### Work function and surface energy of films with (010) faces

For 10 films with (010) faces, the work function and surface energy were calculated with LDA using Quantum ESPRESSO 7.5, and the results are given below.

| crystal | crystal structure | film | work function (eV) | surface energy (J/m²) |
|---|---|---|---|---|
| Nb2S5(010) | Pmmn | 22.6 Å | 5.64 | 0.558 |
| CuAuSn2(010) | Pnnm | 3.6 Å | 4.57 | 0.751 |
| TiSi(010) | Cmmm | 10.2 Å | 3.94 | 1.509 |
| WP2(010) | Cmc2_1 | 16.6 Å | 5.14 | 1.854 |
| TiSiGe(010) | Fdd2 | 10.7 Å | 4.15 | 2.071 |
| TiMo(010) | Cmme | 6.8 Å | 4.93 | 2.557 |
| TiTaNbMo3(010) | Cmm2 | 6.8 Å | 4.93 | 2.834 |
| Fe2Co(010) | Cmmm | 11.8 Å | 5.21 | 2.913 |
| NbWMo(010) | Fmm2 | 4.5 Å | 4.77 | 3.109 |
| W3Mo(010) | Cmmm | 6.7 Å | 5.04 | 3.643 |

Within this table, the surface energy does not follow the work function in any clear way. The 4 crystals that contain titanium have a mean work function of 4.49 eV, the others one of 5.06 eV.